### Crystals of space group P2/m and their formation energy and mean nearest-neighbour distance

We ran PBEsol calculations in the unnamed code on 16 crystals of space group P2/m, and what you see in the table are the resulting formation energy and mean nearest-neighbour distance. The mean atomic mass column is just worked out from the formula of each crystal.

| crystal | mean atomic mass (u) | formation energy (eV/atom) | mean nearest-neighbour distance (Å) |
|---|---|---|---|
| CrMoC2S2 | 39.35 | 0.4553 | 2.031 |
| In4Co7Au | 89.07 | 0.1825 | 2.548 |
| VCuHI2 | 73.86 | 0.0491 | 2.357 |
| MnFe4Pd5 | 81.04 | −0.0242 | 2.626 |
| In2Ag9Sn | 109.93 | −0.0486 | 2.905 |
| CrMoSi2S2 | 44.71 | −0.1345 | 2.303 |
| CrMoGe2S2 | 59.55 | −0.1611 | 2.352 |
| MnCr3As4 | 63.83 | −0.1670 | 2.474 |
| CsYGa4H4 | 50.47 | −0.2641 | 1.876 |
| Ta2Pd5Ir5 | 154.59 | −0.2667 | 2.715 |
| TaNbSe5 | 95.53 | −0.3772 | 2.484 |
| TiNiTe4 | 102.83 | −0.3805 | 2.629 |
| CoNiIrRuSi8 | 52.97 | −0.4801 | 2.320 |
| TaNbS5 | 62.02 | −0.6539 | 2.368 |
| TaNb3Se8 | 90.95 | −0.6782 | 2.548 |
| TiV3O8 | 27.39 | −2.5893 | 1.900 |

The mean nearest-neighbour distance spans from 1.876 Å for CsYGa4H4 up to 2.905 Å for In2Ag9Sn. There's a tendency here. Where the mean nearest-neighbour distance is larger, the mean atomic mass is usually higher as well. Not every crystal fits, though. MnFe4Pd5 has a mean nearest-neighbour distance of 2.626 Å against 2.484 Å for TaNbSe5, but its mean atomic mass, at 81.04 u, is lower than the 95.53 u of TaNbSe5. Now follow one series down a group of the periodic table: CrMoC2S2 2.031 Å, CrMoSi2S2 2.303 Å, CrMoGe2S2 2.352 Å. The mean nearest-neighbour distance goes up at each step.